### Density and volume per atom computed for crystals of space group Fm-3m

UPET was used to calculate the density and volume per atom of 9 crystals of space group Fm-3m with PET-OMat-S, and the results were entered in the table.

```
crystal    density (g/cm³)  volume per atom (Å³)
Li2LuInI6             3.61                  49.0
Cs3ScCl6              2.82                  38.6
K6MnCl8               1.93                  32.9
LaMgNi2S6             4.27                  18.4
Si3Sn                 4.62                  18.2
Au7Pd                17.55                  17.6
ZrCoF6                3.25                  16.9
BaCaSn2O6             6.02                  14.1
GaCu7                 8.77                  12.2
```

Of the crystals listed, Au7Pd had the highest density, 17.55 g/cm³, and K6MnCl8 had the lowest density, 1.93 g/cm³. The crystals with the higher density generally had the smaller volume per atom. The tendency did not hold for Li2LuInI6 and K6MnCl8. With a higher density (3.61 g/cm³ against 1.93 g/cm³), Li2LuInI6 nevertheless had the larger volume per atom of the two (49.0 Å³ against 32.9 Å³). The mean atomic mass was 106.51 u for Li2LuInI6 and 38.21 u for K6MnCl8. This difference accounted for Li2LuInI6 being the denser crystal despite its larger volume per atom. The tendency did not hold for LaMgNi2S6 and ZrCoF6 either. Of the two, LaMgNi2S6 had the higher density (4.27 g/cm³, against 3.25 g/cm³ for ZrCoF6), and yet the volume per atom of LaMgNi2S6, 18.4 Å³, was larger than the 16.9 Å³ of ZrCoF6. Despite taking up more room per atom, LaMgNi2S6 was denser than ZrCoF6. Its atoms weighed 47.30 u on average, against 33.02 u for ZrCoF6, and this explained the result.